# Minimum direct gaps of crystals of space group R3m that contain selenium

For 11 crystals of space group R3m that contain selenium, the minimum direct gaps below were computed with HSE03 using VASP. The crystal structures were relaxed beforehand with PBE+D3(BJ). No calculation is needed for the mean atomic mass: the formula gives it.

| crystal | minimum direct gap (eV) | mean atomic mass (u) |
|---|---|---|
| AlSbTeSe2 | 0.5 | 86.86 |
| In2TeSe | 0.5 | 109.05 |
| Bi2Sb2Se3S3 | 0.6 | 99.46 |
| Ga2TeSe | 0.8 | 86.50 |
| GaInSe2 | 0.8 | 85.62 |
| InSe | 0.9 | 96.90 |
| ZnPbSe2 | 1.0 | 107.63 |
| GaInSeS | 1.1 | 73.89 |
| Al2TeSe | 1.9 | 65.13 |
| MoSeS | 2.0 | 68.99 |
| Al2SeS | 3.1 | 41.25 |

Crystals with a higher mean atomic mass mostly have a smaller minimum direct gap. The trend fails for ZnPbSe2 against AlSbTeSe2. With the higher mean atomic mass (107.63 u against 86.86 u), ZnPbSe2 has the larger minimum direct gap (1.0 eV against 0.5 eV). Averaged over the 3 crystals that contain aluminium, the minimum direct gap is 1.8 eV, against 1.0 eV for the remainder.